## Calculated mean nearest-neighbour distance and density for crystals that contain rhodium

We calculated the mean nearest-neighbour distance and density of 10 crystals that contain rhodium with MACE-MPA-0, using MACE 0.3.16. The table collects the results. Unlike the other columns, the mean atomic mass is taken from the formula alone.

| crystal | mean nearest-neighbour distance (Å) | density (g/cm³) | mean atomic mass (u) |
|---|---|---|---|
| Na4RhO4 (I4/m) | 2.10 | 3.48 | 29 |
| Ti2Al3Rh (Pmm2) | 2.71 | 5.03 | 47 |
| Fe3RhN (Pm-3m) | 2.09 | 8.24 | 57 |
| Al5CoRh4 (P4/m) | 2.55 | 7.63 | 61 |
| Ba3TaRhO7 (I4mm) | 2.20 | 7.18 | 67 |
| Cu2Rh (I4/mmm) | 2.58 | 9.89 | 77 |
| EuRh2Si2 (I4/mmm) | 2.57 | 7.82 | 83 |
| LaRhGe3 (I4mm) | 2.60 | 7.53 | 92 |
| PtRh (P4/mmm) | 2.76 | 16.66 | 149 |
| PtRhW6 (P4/mmm) | 2.79 | 18.64 | 175 |

The density ranges from 3.48 g/cm³ for Na4RhO4 up to 18.64 g/cm³ for PtRhW6. Crystals with a higher density mostly have a higher mean atomic mass too. Compare Fe3RhN and LaRhGe3. The density of Fe3RhN is higher, 8.24 g/cm³ against 7.53 g/cm³, but its mean atomic mass is lower: 57 u against 92 u. Why is LaRhGe3 less dense than Fe3RhN when its atoms are heavier? Density is mean atomic mass divided by volume per atom, and the volume per atom of LaRhGe3 is 20.3 Å³, against 11.5 Å³ for Fe3RhN. That larger volume decides it.